# Surface energy and mean nearest-neighbour distance for a set of films that contain strontium

In this exercise we examine 16 films that contain strontium. The table reports their surface energy and mean nearest-neighbour distance, each calculated with PET-OMat-S as implemented in UPET.

```
crystal,crystal structure,film,surface energy (J/m²),mean nearest-neighbour distance (Å)
Sr3GaN3(0001),P6_3/m,8.1 Å,0.471,2.215
SrGe2(11-20),CdI2 type,10.5 Å,0.640,2.788
SrZn2N2(110),P2/m,5.1 Å,0.114,2.058
SrSi(100),Cmcm,7.2 Å,0.776,2.849
Sr2As(100),I4/mmm,11.9 Å,0.334,3.202
Sr2N(11-20),R-3m,9.5 Å,0.451,2.433
SrCo2As2(101),I4/mmm,11.1 Å,0.832,2.459
SrS3(100),Aea2,6.7 Å,0.238,2.303
SrCoAgAs2(100),P4/nmm,8.7 Å,0.735,2.587
SrBiSbO6(11-20),P312,5.4 Å,0.887,2.028
Sr2CrO4(001),I4/mmm,6.4 Å,0.534,2.128
Sr3CrN3(0001),P6_3/m,7.9 Å,0.474,2.118
SrCaSi(001),Pnma,18.0 Å,0.551,3.071
Sr2ZnAsP(100),Cmc2_1,8.4 Å,0.757,2.636
SrNi2Ge2(100),I4/mmm,12.4 Å,0.932,2.512
SrTe(110),rock salt,7.0 Å,0.597,3.310
```

- In this table, the mean nearest-neighbour distance and the surface energy show no clear relation to each other.
- Grouping the table, we obtain a mean surface energy of 0.378 J/m² for the 4 crystals that contain nitrogen and of 0.651 J/m² for all others.
- The surface energy ranges from 0.114 J/m² for SrZn2N2(110) to 0.932 J/m² for SrNi2Ge2(100).